For 16 crystals of space group Pm-3m, the Debye temperature and bulk modulus were computed with MACE-MPA-0 using MACE 0.3.16, and the results are collected in the following table. Unlike the other columns, the mean atomic mass is obtained directly from the composition.

```
crystal	elastic Debye temperature (K)	bulk modulus (GPa)	mean atomic mass (u)
Y4BiSb3	245.7	57	116
La3InN	244.1	63	109
La3YN	233.2	48	104
Hf3InN4	425.5	264	88
La4AsN3	349.0	96	84
Y3InO	328.3	71	80
Sr4TeS3	285.6	43	72
Sc3PbB	376.3	64	71
Mn3InC	462.7	141	58
Cr3InN	422.8	122	57
TiIn3N4	472.8	173	56
CeZr3O8	534.0	223	45
MgNi3C	492.0	167	42
Ti4O	448.6	141	41
Sc3AlO	546.8	91	36
Na4ClF3	370.4	35	23
```

In general, the bulk modulus is higher where the Debye temperature is higher. This does not hold for Sc3AlO compared with Hf3InN4. With a higher Debye temperature, 546.8 K versus 425.5 K, Sc3AlO nonetheless has a lower bulk modulus, 91 GPa versus 264 GPa. For the subset of 3 crystals that contain yttrium, the average bulk modulus amounts to 59 GPa, whereas the other crystals average 125 GPa. The Debye temperature hardly distinguishes Hf3InN4 from Cr3InN, at 425.5 K and 422.8 K, whereas their bulk moduli differ markedly, 264 GPa against 122 GPa.